Here we have 8 crystals that contain oxygen. Their minimum direct gaps were computed with AM05, using Quantum ESPRESSO. For the structures, we relied on a prior relaxation with PBEsol. The mean atomic mass in the table is not a calculated result: it follows directly from the chemical formula.

```
crystal            minimum direct gap (eV)  mean atomic mass (u)
LaYAl2O6 (R32)                       4.552                 37.78
Zr2HfTiO8 (C222)                     3.067                 44.73
GeO2 (P6_222)                        3.029                 34.88
Zn2SiSnO6 (R3)                       2.441                 37.35
ScInO3 (P6_3/mmc)                    2.370                 41.55
GaInO3 (P6_3/mmc)                    1.777                 46.51
CuRhO2 (R-3m)                        0.989                 49.61
InCuW2O8 (C2/c)                      0.706                 56.17
```

On the whole, a crystal with a larger minimum direct gap usually has a lower mean atomic mass. The tendency does not hold for LaYAl2O6 compared with GeO2. Although the minimum direct gap of LaYAl2O6 is larger, at 4.552 eV against 3.029 eV, its mean atomic mass of 37.78 u is higher than the 34.88 u of GeO2.

A further counterexample: Zr2HfTiO8 has a larger minimum direct gap than Zn2SiSnO6, 3.067 eV compared with 2.441 eV, and still its mean atomic mass (44.73 u) is higher than that of Zn2SiSnO6 (37.35 u). At one end of the minimum direct gap range we find LaYAl2O6 with 4.552 eV, and at the other end InCuW2O8 with 0.706 eV.